Point defects in crystals that contain manganese: density of states near the Fermi level and change in volume per atom

The table below lists the density of states near the Fermi level and change in volume per atom of 8 point defects in crystals that contain manganese, calculated with PBEsol in Quantum ESPRESSO.

```
crystal     crystal structure                      defect  DOS within 0.4 eV of the Fermi level (states/eV per atom)  change in volume (%)
Li2MgMnPd4               R-3m                      25% In                                                        0.4                 7.329
MnAlGe                 P4/nmm                      25% Si                                                        0.6                -1.467
MnCoP                    Pnma                     12.5% S                                                        0.5                -0.013
MnFe2Ni9               P4/mmm                    5.56% Au                                                        0.7                 3.068
TiMn2                P6_3/mmc                    12.5% Cr                                                        1.2                 0.892
MnNi6Pd                P4/mmm                    16.7% Zn                                                        1.2                 2.453
MnRhAs                  P-62m                    16.7% Cu                                                        0.6                -0.625
MnBe2Co               Heusler  Ru-doped, cell of 32 atoms                                                        0.5                 1.958
```

At 7.329 %, the change in volume per atom of Li2MgMnPd4 with 25% In is the largest listed here. The smallest value, -1.467 %, is that of MnAlGe with 25% Si. The change in volume per atom does not follow the density of states near the Fermi level in any clear way here.